Calculated band gap, formation energy and volume per atom: crystals that contain iodine

Calculations with PBEsol in ABINIT gave band gap, formation energy and volume per atom for 9 crystals that contain iodine. The table collects the results. The mean atomic mass is taken from the formula, not from the calculations.

```
crystal               structure  band gap (eV)  formation energy (eV/atom)  mean atomic mass (u)  volume per atom (Å³)
Li2HIO                     Pnma          4.323                       -1.54                  31.6                  18.7
Cs2SiI3Cl3                  R3m          1.050                       -1.34                  86.8                  36.7
Cs3Rb3I2BrCl3              Cmm2          3.790                       -1.84                  91.3                  36.6
NiI                   rock salt          0.000                        0.07                  92.8                  19.2
Cs2ZrI3Cl3                  R3m          2.029                       -1.77                  93.8                  38.6
Cs2Sn2I3Cl3               P-4m2          0.225                       -1.28                  99.0                  40.3
RbPbIBrCl                  Pmmm          1.241                       -1.31                 107.0                  41.4
Na2HgI4                     I-4          2.212                       -0.98                 107.7                  41.8
NaPbI3         cubic perovskite          1.121                       -0.86                 122.2                  47.8
```

At 4.323 eV, Li2HIO has the largest band gap in the table. At the other end stands NiI, with 0.000 eV. In most pairs of crystals, the one with the higher formation energy has the smaller band gap. Compare Na2HgI4 with Cs2SiI3Cl3. The formation energy of Na2HgI4 is higher: -0.98 eV/atom against -1.34 eV/atom. The band gap of Na2HgI4 is larger: 2.212 eV against 1.050 eV. Another departure from the tendency involves NaPbI3 and Cs2Sn2I3Cl3. Of the two, NaPbI3 has the higher formation energy (-0.86 eV/atom versus -1.28 eV/atom). Its band gap is larger, however, with 1.121 eV versus 0.225 eV for Cs2Sn2I3Cl3. The band gaps here come from PBEsol. Such values are usually smaller than measured ones.